**A table of elastic constant C33, density, bulk modulus and Debye temperature for crystals of space group P4/mmm**

Using UPET with PET-OMat-S, the elastic constant C33, density, bulk modulus and Debye temperature were calculated for 15 crystals of space group P4/mmm, and the table below gives the values.

```
crystal	C33 (GPa)	density (g/cm³)	bulk modulus (GPa)	elastic Debye temperature (K)
CsYV2O6	367.30	5.67	161.28	536
Cr2Cu2C	363.41	6.89	140.54	508
Co5NiRu2	230.29	9.95	176.56	482
HfNbN2	562.43	10.96	271.41	471
TiAl5Ir	207.18	5.41	120.57	449
Al4Ni3Rh	217.36	6.45	164.44	446
Mn4Co3Pd	296.34	8.34	194.38	432
Al3RhIr2	313.42	11.54	214.47	413
Al4CuIr5	350.28	13.81	223.11	401
Ti2TaRu3	338.61	10.66	218.37	391
SrCaS2	112.90	3.10	50.14	376
Mn2ZnCd	107.84	7.71	78.88	313
Sc2Ga8Cu	120.44	6.18	71.74	287
MnCuTe2	113.81	7.02	55.05	200
In2NiSn	68.31	7.92	58.24	116
```

On the whole, a higher bulk modulus goes with a higher density in this table. Against this trend, CsYV2O6 has a higher bulk modulus than In2NiSn (161.28 GPa and 58.24 GPa), but a density that is lower, 5.67 g/cm³ as opposed to 7.92 g/cm³. At one end of the range lies Al4CuIr5, with a density of 13.81 g/cm³. At the other lies SrCaS2, with 3.10 g/cm³.